### Table of effective electron mass, effective hole mass and mean nearest-neighbour distance for crystals that contain aluminium

For 10 crystals that contain aluminium I give here the effective electron mass, effective hole mass and mean nearest-neighbour distance. The values come from my own calculations with r2SCAN, run in VASP.

<table>
<tr><th>crystal</th><th>electron mass (mₑ)</th><th>hole mass (mₑ)</th><th>mean nearest-neighbour distance (Å)</th></tr>
<tr><td>ScAlN2 (Pca2_1)</td><td>0.78</td><td>0.751</td><td>1.941</td></tr>
<tr><td>LaYScAlO6 (R3)</td><td>0.70</td><td>1.824</td><td>2.010</td></tr>
<tr><td>Al5SbAsP3 (R3m)</td><td>0.34</td><td>0.291</td><td>2.411</td></tr>
<tr><td>Na3Al2AgB2S8 (C2)</td><td>0.33</td><td>1.177</td><td>2.171</td></tr>
<tr><td>Al4GaAsP4 (R3m)</td><td>0.33</td><td>0.346</td><td>2.374</td></tr>
<tr><td>Sc3Al3Ga5BN12 (P31m)</td><td>0.27</td><td>0.756</td><td>1.875</td></tr>
<tr><td>GaAlAs2 (Pmc2_1)</td><td>0.26</td><td>0.236</td><td>2.452</td></tr>
<tr><td>Al5In3Sb3As2P3 (Pm)</td><td>0.13</td><td>0.207</td><td>2.489</td></tr>
<tr><td>AlIn3N4 (Pm)</td><td>0.11</td><td>0.276</td><td>2.021</td></tr>
<tr><td>Al5Ga3Sb8 (Cm)</td><td>0.08</td><td>0.138</td><td>2.665</td></tr>
</table>

The largest mean nearest-neighbour distance in the table belongs to Al5Ga3Sb8 (2.665 Å), the smallest to Sc3Al3Ga5BN12 (1.875 Å). On the whole, the mean nearest-neighbour distance is smaller where the effective hole mass is larger. Compare LaYScAlO6 and Sc3Al3Ga5BN12. Although the effective hole mass of LaYScAlO6 (1.824 mₑ) is larger than that of Sc3Al3Ga5BN12 (0.756 mₑ), the mean nearest-neighbour distance of LaYScAlO6 (2.010 Å) is larger than that of Sc3Al3Ga5BN12 (1.875 Å). These calculations say nothing about whether each crystal can be made. Some of them exist only on paper.